Calculated electron affinity, mean nearest-neighbour distance, ionisation energy and surface energy for films with (10-11) faces

For 7 films with (10-11) faces, the table gives the electron affinity, mean nearest-neighbour distance, ionisation energy and surface energy as calculated in the unnamed code at the r2SCAN+D3(BJ) level.

```
crystal	crystal structure	film	electron affinity (eV)	mean nearest-neighbour distance (Å)	ionisation energy (eV)	surface energy (J/m²)
GeO2(10-11)	P3_121	6.9 Å	5.70	1.7078	7.974	1.483
LiNbO3(10-11)	R-3	8.7 Å	3.52	1.8753	7.623	1.074
Al2O3(10-11)	R-3c	4.0 Å	3.13	1.7196	7.314	2.557
ZnGeO3(10-11)	R-3	4.1 Å	3.87	1.8799	6.762	1.095
GaInO3(10-11)	R-3	8.6 Å	4.81	1.9143	6.556	2.019
MgZn2N2(10-11)	P-3m1	5.1 Å	3.19	2.0619	3.722	1.347
Ca2SF2(10-11)	P-3m1	9.0 Å	0.91	2.3005	2.322	1.483
```

There is a tendency for the mean nearest-neighbour distance to be smaller when the ionisation energy is higher. LiNbO3(10-11) and Al2O3(10-11) run counter to this tendency. The ionisation energy of LiNbO3(10-11) (7.623 eV) exceeds that of Al2O3(10-11) (7.314 eV), whereas the mean nearest-neighbour distance of LiNbO3(10-11) (1.8753 Å) is larger than that of Al2O3(10-11) (1.7196 Å). The mean nearest-neighbour distance ranges from 1.7078 Å for GeO2(10-11) to 2.3005 Å for Ca2SF2(10-11).